**Results for crystals that contain oxygen: mean nearest-neighbour distance and density**

The table below lists the mean nearest-neighbour distance and density of 18 crystals that contain oxygen, all of which were calculated with PBE+D3 in SIESTA 5.4.2.

| crystal | structure | mean nearest-neighbour distance (Å) | density (g/cm³) |
|---|---|---|---|
| CdBiClO2 | P2_1/m | 2.2917 | 6.6 |
| Ca2SnO4 | Pbam | 2.1888 | 4.7 |
| Ba2ZnHgO4 | P4/mmm | 2.1869 | 6.6 |
| SrSnO3 | R-3 | 2.1788 | 5.5 |
| Mg2SnO4 | Imma | 2.0489 | 4.5 |
| ZnCdO2 | R3m | 2.0327 | 6.2 |
| MgZnO2 | Pm | 1.9868 | 4.1 |
| CaCu2O2 | I4_1/amd | 1.9530 | 5.1 |
| MgZnGe2O6 | R3 | 1.9279 | 5.4 |
| GeO2 | rutile | 1.9143 | 5.9 |
| SnSiO4 | Cmmm | 1.8578 | 5.7 |
| Si2GeSnO8 | Cmmm | 1.8429 | 5.4 |
| SiGeO4 | Cmmm | 1.8260 | 5.1 |
| Mg2SiO4 | spinel | 1.7995 | 3.5 |
| CdPO3 | R3 | 1.7162 | 4.0 |
| Na2CO3 | C2/m | 1.6796 | 2.5 |
| BeO | wurtzite | 1.6500 | 3.0 |
| RbNaH2O2 | Pm | 1.4966 | 2.5 |

The density of Mg2SnO4 and of ZnCdO2 differs clearly (4.5 g/cm³ and 6.2 g/cm³) even though their mean nearest-neighbour distance is nearly identical (2.0489 Å and 2.0327 Å). In most cases, the crystals whose mean nearest-neighbour distance is larger are also those whose density is higher. Against this trend, Ca2SnO4 combines a larger mean nearest-neighbour distance than GeO2 (2.1888 Å versus 1.9143 Å) with a density that is lower (4.7 g/cm³ versus 5.9 g/cm³).